# Lithium vacancies: density of states near the Fermi level, maximum shift of a host atom, outward shift of the neighbours and defect formation energy

The table below lists the density of states near the Fermi level, maximum shift of a host atom, outward shift of the neighbours and defect formation energy of 6 lithium vacancies, all calculated with r2SCAN in GPAW 26.7.0.

```
crystal  crystal structure                                                defect  DOS within 0.4 eV of the Fermi level (states/eV per atom)  max. shift of a host atom (Å)  mean outward shift of neighbours (Å)  defect formation energy (eV)
Li2Si                 R-3m           Li vacancy (11-fold site), cell of 23 atoms                                                        0.2                          0.339                                  -0.1                          0.82
Li2GaRh              F-43m  Li vacancy (next to 4 Ga and 4 Li), cell of 31 atoms                                                        0.3                          0.211                                  -0.1                          0.98
Li3Pb                Fm-3m  Li vacancy (next to 4 Li and 4 Pb), cell of 31 atoms                                                        0.3                          0.238                                  -0.1                          0.71
Li3In               I4/mmm            Li vacancy (site 2 of 2), cell of 31 atoms                                                        0.4                          0.080                                   0.0                          0.99
Li                     bcc                          Li vacancy, cell of 31 atoms                                                        0.4                          0.188                                  -0.2                          0.49
LiPd2Ge            Heusler                          Li vacancy, cell of 31 atoms                                                        0.5                          0.046                                   0.0                          1.17
```

When we compare the outward shift of the neighbours with the defect formation energy, we see that a larger outward shift of the neighbours usually comes with a higher defect formation energy. The defect formation energy ranges from 0.49 eV for the Li vacancy in Li up to 1.17 eV for the Li vacancy in LiPd2Ge. Every defect is neutral, and the energies count atoms as coming from or going to the pure elements.